Calculated values of the ionisation energy and band gap are reported here for 9 films with (010) faces that contain arsenic. All calculations used r2SCAN as implemented in VASP.

```
crystal,crystal structure,film,ionisation energy (eV),band gap (eV)
Al4GaAsP4(010),Cm,7.8 Å,5.9,1.66
Al4As3P(010),Cm,7.9 Å,5.9,2.13
ZnSiAsP(010),Cc,3.9 Å,5.8,1.52
Al2GaAsP2(010),Imm2,7.8 Å,5.7,1.53
AlGa3As2P2(010),Cm,7.9 Å,5.5,1.45
Ga2InAsP2(010),Cm,6.0 Å,5.5,0.75
Ga3As2P(010),Imm2,5.9 Å,5.4,0.63
Ga2In2SbAs3(010),Cm,10.6 Å,5.0,0.88
Ga3In3Sb2As4(010),Cm,12.8 Å,4.8,0.77
```

As a rule, though not without exception, the crystals with a larger band gap also show a higher ionisation energy. Ga2In2SbAs3(010) and Ga2InAsP2(010) run against this tendency. The band gap of Ga2In2SbAs3(010) is larger (0.88 eV against 0.75 eV), yet its ionisation energy is lower (5.0 eV against 5.5 eV).

A further exception concerns Ga3In3Sb2As4(010) and Ga3As2P(010). Ga3In3Sb2As4(010) has the larger band gap (0.77 eV against 0.63 eV), yet its ionisation energy (4.8 eV) is lower than that of Ga3As2P(010) (5.4 eV). Separating the table into the 3 crystals that contain indium and the rest gives mean values of ionisation energy of 5.1 eV and 5.7 eV, respectively.